## A table of sheets that contain chromium with their maximum atomic spin moment, band gap and electron affinity

Using the unnamed code with rVV10, the maximum atomic spin moment, band gap and electron affinity were calculated for each of 7 sheets that contain chromium, and the table records the results.

| crystal | form | max. spin moment of an atom (μB) | band gap (eV) | electron affinity (eV) |
|---|---|---|---|---|
| Cr2SiGeSe6 | 2 layers | 2.842 | 0.76 | 4.9 |
| CrClO | 3 layers | 2.400 | 0.77 | 5.1 |
| CrCl3 | single layer | 2.639 | 1.88 | 5.0 |
| CrH2O2 | 2 layers | 2.973 | 0.17 | 2.6 |
| CrSBr | 2 layers | 2.694 | 0.46 | 5.5 |
| CrSiTe3 | 3 layers | 3.004 | 0.54 | 4.6 |
| Cr2SiGeTe6 | 2 layers | 2.994 | 0.43 | 4.7 |

When the crystals were compared by electron affinity and by maximum atomic spin moment, a larger electron affinity was mostly matched by a smaller maximum atomic spin moment. One exception was CrSBr. Its electron affinity of 5.5 eV was larger than the 5.1 eV of CrClO, but its maximum atomic spin moment of 2.694 μB was larger than the 2.400 μB of CrClO.